### Computed longitudinal speed of sound, mean nearest-neighbour distance and elastic constant C13 of crystals that contain magnesium

The table below gives the longitudinal speed of sound, mean nearest-neighbour distance and elastic constant C13 of 10 crystals that contain magnesium, all calculated with r2SCAN in the unnamed plane-wave code.

```
crystal    structure  longitudinal speed of sound (km/s)  mean nearest-neighbour distance (Å)  C13 (GPa)
MgSnN2          P3m1                               6.437                                 2.04       71.6
Mg2ZnCdO4     P4/mmm                               7.017                                 2.20      116.2
Mg2Ni3N         R-3m                               6.092                                 2.31       85.3
CaMgHf2P4     P4/mmm                               5.741                                 2.67       38.8
NaMgP         P4/nmm                               6.029                                 2.69       23.4
MgSn2As2        R-3m                               4.012                                 2.78       28.3
MgCdTe2        P-4m2                               3.480                                 2.81       33.1
MgCdTe2        P-3m1                               3.391                                 3.00       33.5
KMgBi         P4/nmm                               3.043                                 3.22       12.3
CsMgBi        P4/nmm                               2.447                                 3.31        9.7
```

- There is a tendency for the longitudinal speed of sound to be lower in crystals whose mean nearest-neighbour distance is larger.
- Not every pair follows the tendency. Mg2ZnCdO4 has a larger mean nearest-neighbour distance than MgSnN2 (2.20 Å against 2.04 Å), yet its longitudinal speed of sound of 7.017 km/s is higher than the 6.437 km/s of MgSnN2.
- The mean nearest-neighbour distance is largest for CsMgBi (3.31 Å) and smallest for MgSnN2 (2.04 Å).